# Table of Young's modulus, lattice parameter a and Debye temperature for crystals of space group P2 that contain oxygen

The following table covers 12 crystals of space group P2 that contain oxygen. The Young's modulus, lattice parameter a and Debye temperature given there were calculated in the chgnet package with CHGNet 0.3.0.

| crystal | Young's modulus (GPa) | a (Å) | elastic Debye temperature (K) |
|---|---|---|---|
| Hf2WSiO8 | 162.1 | 4.6704 | 394.0 |
| GaCuW2O8 | 113.8 | 4.6858 | 348.4 |
| Hf2SiPbO8 | 202.6 | 4.7127 | 438.6 |
| MgZnMo2O8 | 70.0 | 4.7382 | 336.6 |
| MgZnTe2O8 | 121.2 | 4.7454 | 420.7 |
| NbVIn2O8 | 79.6 | 4.8657 | 327.3 |
| NbIn2SbO8 | 118.2 | 4.9007 | 380.0 |
| ZnCdW2O8 | 72.2 | 4.9086 | 270.4 |
| WSn3O8 | 73.9 | 4.9422 | 292.3 |
| Hf2TiMoO8 | 89.9 | 5.5939 | 315.8 |
| Hf2TiTaO8 | 73.7 | 5.6337 | 267.4 |
| ZrHfNbMoO8 | 66.3 | 5.7382 | 282.1 |

In the table, ZrHfNbMoO8 has the largest lattice parameter a and Hf2WSiO8 the smallest lattice parameter a, with values of 5.7382 Å and 4.6704 Å respectively. There is a general tendency for the Debye temperature to be lower where the lattice parameter a is larger. For MgZnTe2O8 and GaCuW2O8 the tendency is reversed. The lattice parameter a is 4.7454 Å for MgZnTe2O8 and 4.6858 Å for GaCuW2O8, while the Debye temperature is 420.7 K and 348.4 K, so that the Debye temperature of MgZnTe2O8 is higher despite its larger lattice parameter a. A further exception concerns Hf2SiPbO8 and Hf2WSiO8: Hf2SiPbO8 has the larger lattice parameter a of the two (4.7127 Å against 4.6704 Å), yet its Debye temperature is higher than that of Hf2WSiO8 (438.6 K against 394.0 K). Although the lattice parameter a of GaCuW2O8 and that of Hf2SiPbO8 are almost equal, at 4.6858 Å and 4.7127 Å, their Debye temperature differs clearly: 348.4 K against 438.6 K. The 3 crystals that contain molybdenum have a mean lattice parameter a of 5.3568 Å, the others one of 4.8961 Å.